# Results for crystals that contain tin: volume per atom, density and formation energy

Calculations with MACE-MPA-0 in MACE gave the volume per atom, density and formation energy of 11 crystals that contain tin. These values are collected in the table.

| crystal | volume per atom (Å³) | density (g/cm³) | formation energy (eV/atom) |
|---|---|---|---|
| SiGe2SnO8 (Pmmn) | 9.980 | 5.82 | -1.9786 |
| Zn2Cd2Ge3SnO12 (R3) | 11.554 | 6.35 | -1.6166 |
| CaCu3Sn4O12 (Im-3) | 11.705 | 6.37 | -1.5739 |
| Sr3CaHf2Sn2O12 (P-4) | 13.602 | 6.65 | -2.9638 |
| CaSn2PbO6 (R3m) | 14.057 | 6.86 | -1.8953 |
| Ni4CuAg7Sn4 (Pm) | 16.903 | 9.38 | 0.0238 |
| Sn2SO3 (R-3m) | 17.088 | 5.14 | -1.2800 |
| LuCuSn (P6_3mc) | 20.769 | 9.52 | -0.5714 |
| InSnPS6 (R3) | 21.265 | 3.96 | -0.1638 |
| NbSnS4 (Cmmm) | 22.479 | 4.18 | -0.5232 |
| NdAgSn (P6_3mc) | 25.576 | 8.03 | -0.6360 |

In most pairs of crystals, the one with the higher formation energy also has the larger volume per atom. Ni4CuAg7Sn4 and NdAgSn break the tendency. With 0.0238 eV/atom, the formation energy of Ni4CuAg7Sn4 is higher than the -0.6360 eV/atom of NdAgSn. Its volume per atom, 16.903 Å³, is smaller than the 25.576 Å³ of NdAgSn. Zn2Cd2Ge3SnO12 and Sr3CaHf2Sn2O12 form another exception. Zn2Cd2Ge3SnO12 has the higher formation energy, -1.6166 eV/atom against -2.9638 eV/atom. Its volume per atom is nonetheless smaller, 11.554 Å³ against 13.602 Å³. The volume per atom ranges from 9.980 Å³ for SiGe2SnO8 to 25.576 Å³ for NdAgSn.